## Computed mean nearest-neighbour distance, elastic constant C44, elastic constant C12 and shear modulus for crystals that contain zinc

Using UPET 0.3.1 at the PET-OMAD-S level, we calculated the mean nearest-neighbour distance, elastic constant C44, elastic constant C12 and shear modulus of 7 crystals that contain zinc. The table summarizes the results.

| crystal | structure | mean nearest-neighbour distance (Å) | C44 (GPa) | C12 (GPa) | shear modulus (GPa) |
|---|---|---|---|---|---|
| LiZnN | half-Heusler | 2.1019 | 76.2 | 41.99 | 92.07 |
| Zn2AlCuS4 | I-42m | 2.2814 | 47.4 | 66.33 | 33.84 |
| ZnGa2Se4 | I-4 | 2.4269 | 37.4 | 27.40 | 26.93 |
| MgZn2CdS4 | R3m | 2.3629 | 19.8 | 49.66 | 23.13 |
| YZnAu | I4mm | 2.8945 | 19.3 | 67.40 | 21.45 |
| La2ZnNiSe6 | R-3 | 2.5526 | 15.1 | 64.48 | 18.11 |
| Li6ZnS4 | P6_3mc | 2.3561 | 14.5 | 42.06 | 12.90 |

The elastic constant C44 and the shear modulus put all crystals in an identical order. The shear modulus spans from 12.90 GPa for Li6ZnS4 to 92.07 GPa for LiZnN.